Computed density and volume per atom for crystals that contain antimony

For 6 crystals that contain antimony, the table gives density and volume per atom as calculated with MACE-MPA-0 in MACE. The column of mean atomic mass follows from the formula alone.

```
crystal           density (g/cm³)  volume per atom (Å³)  mean atomic mass (u)
Zr2TlSbO6 (Amm2)              6.6                15.110                 60.46
Ni6SbTe2 (I4mm)               8.7                15.422                 81.01
Li3Sb (P4/mmm)                3.2                18.716                 35.65
Ag6SbAsO8 (P23)               6.4                15.678                 60.74
AlGa5Sb6 (P3m1)               5.1                29.835                 92.18
Mg3Sb2 (Pn-3m)                3.5                29.950                 63.29
```

With 29.950 Å³, Mg3Sb2 has the largest volume per atom in the table, while Zr2TlSbO6 has the smallest, 15.110 Å³. A tendency is clear: where the density is higher, the volume per atom is mostly smaller.

Ni6SbTe2 runs against this: its density is higher than that of Zr2TlSbO6 (8.7 g/cm³ against 6.6 g/cm³), yet its volume per atom, 15.422 Å³, is larger than the 15.110 Å³ of Zr2TlSbO6. Why is Ni6SbTe2 denser than Zr2TlSbO6 despite its larger volume per atom? Its mean atomic mass is 81.01 u, against 60.46 u for Zr2TlSbO6, and since density is mean atomic mass over volume per atom, this difference in mass is the reason.